For 8 crystals of space group Pnma that contain silicon, the table gives the mean nearest-neighbour distance and formation energy as we calculate them with SevenNet-l3i5, using SevenNet 0.13.0. The column of mean atomic masses needs no calculation, since the formula fixes it.

| crystal | mean atomic mass (u) | mean nearest-neighbour distance (Å) | formation energy (eV/atom) |
|---|---|---|---|
| ZrSi | 59.65 | 2.61 | -0.934 |
| HfMoSi | 100.84 | 2.59 | -0.729 |
| HfSi | 103.29 | 2.59 | -0.828 |
| TiSi | 37.98 | 2.48 | -0.796 |
| Ru2Si | 76.74 | 2.47 | -0.404 |
| PtSi | 111.58 | 2.46 | -0.679 |
| CoNiSi | 48.57 | 2.31 | -0.536 |
| NiSi | 43.39 | 2.29 | -0.517 |

As a tendency, the table pairs a higher formation energy with a smaller mean nearest-neighbour distance. Ru2Si and CoNiSi go against this tendency. The formation energy of Ru2Si is higher (-0.404 eV/atom against -0.536 eV/atom), yet its mean nearest-neighbour distance is larger (2.47 Å against 2.31 Å). Going down the group in the series TiSi -0.796 eV/atom, ZrSi -0.934 eV/atom, HfSi -0.828 eV/atom, the formation energy changes direction along the way. The formation energy is highest for Ru2Si, at -0.404 eV/atom, and lowest for ZrSi, at -0.934 eV/atom.